# Calculated formation energy, mean nearest-neighbour distance and density of states near the Fermi level of crystals that contain ruthenium

The table below lists the formation energy, mean nearest-neighbour distance and density of states near the Fermi level of 15 crystals that contain ruthenium, all calculated with PBEsol in the unnamed plane-wave code.

| crystal | structure | formation energy (eV/atom) | mean nearest-neighbour distance (Å) | DOS within 0.2 eV of the Fermi level (states/eV per atom) |
|---|---|---|---|---|
| NiRuSi2 | P4mm | -0.5622 | 2.3312 | 0.465 |
| CoPtIrRu | P4mm | 0.0348 | 2.5912 | 1.143 |
| Fe2PdRu | P4/mmm | 0.1893 | 2.5470 | 1.566 |
| Ru4Mo3 | R-3m | 0.1475 | 2.7091 | 1.200 |
| RuMo2 | CdI2 type | 0.1991 | 2.6384 | 1.311 |
| Co3Ru2Si5 | P4/mmm | -0.5814 | 2.4236 | 0.500 |
| Sr2NbRuO6 | I4/m | -2.5211 | 2.1088 | 0.332 |
| Al2Cu3Ru3 | R-3m | -0.0861 | 2.4566 | 0.717 |
| Cu2AgRu | I-4m2 | 0.4618 | 2.6461 | 1.036 |
| Rh2Ru5 | C2/m | 0.0627 | 2.6434 | 1.038 |
| PtRu3 | Imm2 | 0.0520 | 2.6422 | 1.063 |
| AlGaRu2 | P4/mmm | -0.4750 | 2.5816 | 0.813 |
| TiAlAgRu | I-4m2 | -0.2878 | 2.6402 | 0.663 |
| Cu2Ru | Immm | 0.3185 | 2.4752 | 1.035 |
| Al5NiRu | R3m | -0.2318 | 2.5835 | 0.464 |

The formation energy spans a range from -2.5211 eV/atom for Sr2NbRuO6 up to 0.4618 eV/atom for Cu2AgRu. The formation energy tends to follow the density of states near the Fermi level. Crystals whose density of states near the Fermi level is higher mostly show a higher formation energy, though not in every case. Compare CoPtIrRu with Cu2Ru. The density of states near the Fermi level is 1.143 states/eV per atom for CoPtIrRu and 1.035 states/eV per atom for Cu2Ru, so that of CoPtIrRu is higher. Even so, the formation energy of CoPtIrRu, 0.0348 eV/atom, is lower than that of Cu2Ru, 0.3185 eV/atom.